These are my PBEsol results from VASP for 10 crystals that contain indium, listing the formation energy, density and volume per atom of each.

| crystal | formation energy (eV/atom) | density (g/cm³) | volume per atom (Å³) |
|---|---|---|---|
| InCdGe (half-Heusler) | 0.147 | 6.786 | 24.459 |
| CaLaIn2 (I4/mmm) | -0.536 | 5.965 | 28.435 |
| In8Cu5Au3 (P-3m1) | -0.077 | 9.664 | 19.622 |
| GaIn2N3 (Cc) | -0.197 | 6.754 | 13.988 |
| Al2InAsP2 (Imm2) | -0.403 | 3.713 | 22.785 |
| InCo2As (P2_1) | -0.035 | 9.175 | 13.918 |
| In3AsP2 (P-3m1) | -0.036 | 6.312 | 21.104 |
| AlGa4InSb6 (P3m1) | -0.085 | 5.362 | 29.712 |
| InAg3 (P-6m2) | 0.035 | 10.027 | 18.152 |
| AlIn5N6 (P31m) | -0.262 | 6.532 | 14.514 |

Of all the entries, InCdGe comes out with the highest formation energy (0.147 eV/atom), while the lowest formation energy belongs to CaLaIn2 (-0.536 eV/atom). In general, the density and the formation energy go up together here. Where the density is higher, the formation energy tends to be higher too. It doesn't hold for every pair. For In8Cu5Au3 I get a density of 9.664 g/cm³ and a formation energy of -0.077 eV/atom, for InCdGe a density of 6.786 g/cm³ and a formation energy of 0.147 eV/atom, so In8Cu5Au3 has the higher density but its formation energy is lower. I also see this with GaIn2N3 compared to In3AsP2. The density of GaIn2N3 is higher, 6.754 g/cm³ against 6.312 g/cm³, while its formation energy is lower, -0.197 eV/atom against -0.036 eV/atom. InCdGe and GaIn2N3 are a good example that a similar density doesn't mean a similar formation energy. The density values are 6.786 g/cm³ and 6.754 g/cm³, the formation energy values 0.147 eV/atom and -0.197 eV/atom.